## Calculated electron affinity, ionisation energy and minimum direct gap of sheets that contain selenium

The table below lists the electron affinity, ionisation energy and minimum direct gap of 10 sheets that contain selenium. All values were calculated with r2SCAN+rVV10 in VASP 6.6.1. These calculations start from crystal structures that had been relaxed with PBE+D3(BJ).

| crystal | form | electron affinity (eV) | ionisation energy (eV) | minimum direct gap (eV) |
|---|---|---|---|---|
| Bi2Sb2Te5Se | 2 layers | 4.491 | 5.016 | 0.5 |
| MoTeSe | single layer | 3.722 | 5.161 | 1.5 |
| GaSbTeSe2 | 2 layers | 4.760 | 5.208 | 0.8 |
| PtSe2 | parallel, Se over Pt | 4.651 | 5.442 | 1.3 |
| Ga2SeS | 4 layers | 3.781 | 5.626 | 1.9 |
| HfTiSe2S2 | single layer | 5.495 | 5.698 | 0.2 |
| HfSe2 | 3 layers | 5.098 | 5.793 | 1.7 |
| Bi2Se2S | parallel, Se over S | 5.068 | 5.816 | 0.7 |
| SnSe2 | 4 layers | 5.351 | 6.187 | 1.1 |
| Hf2SeS3 | 2 layers | 5.155 | 6.241 | 1.1 |

The table suggests a connection between electron affinity and ionisation energy. Crystals with a larger electron affinity usually show a higher ionisation energy as well. The tendency does not hold for every pair. Compare GaSbTeSe2 and Ga2SeS: GaSbTeSe2 has the larger electron affinity (4.760 eV against 3.781 eV), while its ionisation energy is lower (5.208 eV against 5.626 eV). The 3 crystals that contain hafnium have a mean electron affinity of 5.249 eV, while the others have a mean of 4.546 eV.